**Crystals with the antifluorite structure: isotopically pure lattice thermal conductivity at 300 K and minimum optical phonon frequency from calculation**

Each of the 7 crystals with the antifluorite structure in this table has its isotopically pure lattice thermal conductivity at 300 K and minimum optical phonon frequency from a PET-MAD-S 1.6 calculation run in UPET 0.3.1.

| crystal | lattice thermal conductivity at 300 K, single isotopes (W/(m K)) | min. optical phonon at Γ (cm⁻¹) |
|---|---|---|
| Li2S | 14.8 | 331.44 |
| Li2Te | 9.5 | 247.86 |
| Mg2Si | 12.2 | 270.09 |
| Rb2Te | 2.0 | 72.78 |
| Li2Se | 12.4 | 279.61 |
| Rb2Se | 2.2 | 75.87 |
| Li2O | 28.5 | 465.22 |

At the top stands Li2O, whose minimum optical phonon frequency of 465.22 cm⁻¹ is the highest in the table. At the other end lies Rb2Te, at 72.78 cm⁻¹. Sort the rows by minimum optical phonon frequency or by isotopically pure lattice thermal conductivity at 300 K, and the sequence comes out identical either way.

Down a group, the minimum optical phonon frequency declines at each step in this series: Li2O 465.22 cm⁻¹, Li2S 331.44 cm⁻¹, Li2Se 279.61 cm⁻¹, Li2Te 247.86 cm⁻¹. Among the 4 crystals that contain lithium, the mean minimum optical phonon frequency is 331.03 cm⁻¹, compared with 139.58 cm⁻¹ among the others.